**Calculated band gap and volume per atom of crystals that contain yttrium**

This table gathers calculated values of band gap and volume per atom for 16 crystals that contain yttrium. The calculations used PBEsol and were run in CP2K 2026.2.

| crystal | structure | band gap (eV) | volume per atom (Å³) |
|---|---|---|---|
| YTaO4 | P2/c | 4.06 | 12.0 |
| YScAs2 | P4/mmm | 0.00 | 22.2 |
| LaY3O6 | Cm | 3.96 | 14.1 |
| LiYO2 | P6_3/mmc | 3.33 | 14.9 |
| Y4PTe3 | Pm-3m | 0.00 | 26.9 |
| Y2Al8Co | P4/mmm | 0.00 | 17.8 |
| Y2PS | P4/mmm | 0.00 | 21.2 |
| YMg | CsCl type | 0.00 | 27.2 |
| Y5AlAs6 | P-6m2 | 0.00 | 28.7 |
| Y5AlP6 | P-6m2 | 0.00 | 26.2 |
| YIr | CsCl type | 0.00 | 19.5 |
| LuYN2 | P-3m1 | 0.00 | 13.7 |
| YNbO4 | P2_1 | 2.53 | 11.9 |
| Y2TaNbO8 | C2 | 3.57 | 12.1 |
| YNi2Ge2 | I4/mmm | 0.00 | 15.9 |
| Y2ScGaN4 | Pm | 1.46 | 15.1 |

As a general tendency, the band gap is smaller in crystals whose volume per atom is larger. The trend does not hold for LaY3O6 and YNbO4. Although LaY3O6 has the larger volume per atom (14.1 Å³ versus 11.9 Å³), its band gap of 3.96 eV is larger than the 2.53 eV of YNbO4. Y5AlAs6 shows the largest volume per atom in the table, at 28.7 Å³, while YNbO4 shows the smallest, at 11.9 Å³. On average, the volume per atom is 13.0 Å³ for the 5 crystals that contain oxygen and 21.3 Å³ for the others. The volume per atom hardly separates LiYO2 (14.9 Å³) from Y2ScGaN4 (15.1 Å³), whereas the band gap does (3.33 eV versus 1.46 eV).